### Volume per atom and formation energy of crystals that contain lead

What follows is a table of volume per atom and formation energy for 7 crystals that contain lead, computed with LDA in VASP.

| crystal | volume per atom (Å³) | formation energy (eV/atom) |
|---|---|---|
| Mg2PbBiBr3 (P4/mmm) | 29.2 | -0.924 |
| TaPbSeS (P31m) | 21.9 | -0.869 |
| CdPbTe2 (P3m1) | 38.2 | -0.190 |
| Si3Sn4Pb (Pmm2) | 28.9 | 0.201 |
| SiPb2N4 (Pm) | 14.0 | 0.255 |
| Si3Ge2Sn3PbC3 (Cm) | 19.0 | 0.517 |
| Hf2Sn2Pb3C3 (R3m) | 20.4 | 0.962 |

There is a tendency for a larger volume per atom to go with a lower formation energy. It is a tendency, not a strict rule. An example that does not fit is Hf2Sn2Pb3C3, whose volume per atom of 20.4 Å³ is larger than the 14.0 Å³ of SiPb2N4, while its formation energy, at 0.962 eV/atom, is higher than the 0.255 eV/atom of SiPb2N4. The volume per atom is almost identical for Mg2PbBiBr3 and Si3Sn4Pb, at 29.2 Å³ and 28.9 Å³. Their formation energy is not: -0.924 eV/atom for Mg2PbBiBr3 and 0.201 eV/atom for Si3Sn4Pb.